For 11 crystals of space group P3m1, the densities of states near the Fermi level were computed with r2SCAN, using GPAW 26.7.0. The results are given in the table. Keep in mind that the mean atomic mass is taken from the formula and is not an outcome of the calculations. Keep in mind that these calculations say nothing about whether each crystal can be made. Some of them are known only from calculations.

| crystal | DOS within 0.2 eV of the Fermi level (states/eV per atom) | mean atomic mass (u) |
|---|---|---|
| B3AsN2 | 0.07 | 22.56 |
| MgAl2GeC | 0.13 | 32.58 |
| TiAl | 0.81 | 37.42 |
| Nb2VCN2 | 0.54 | 46.13 |
| Zr3Nb3C4 | 0.61 | 60.04 |
| CrRuWN3 | 0.54 | 63.15 |
| AlInSbN | 0.19 | 69.39 |
| Hf3TiAl2C2 | 0.30 | 82.67 |
| GaIn2Te2Se | 0.35 | 105.59 |
| Ta4PtSnC4 | 0.56 | 108.56 |
| InSn | 0.47 | 116.76 |

Of all the crystals listed, TiAl has the highest density of states near the Fermi level, at 0.81 states/eV per atom. The lowest value belongs to B3AsN2, at 0.07 states/eV per atom. We see no clear trend connecting the density of states near the Fermi level to the mean atomic mass here.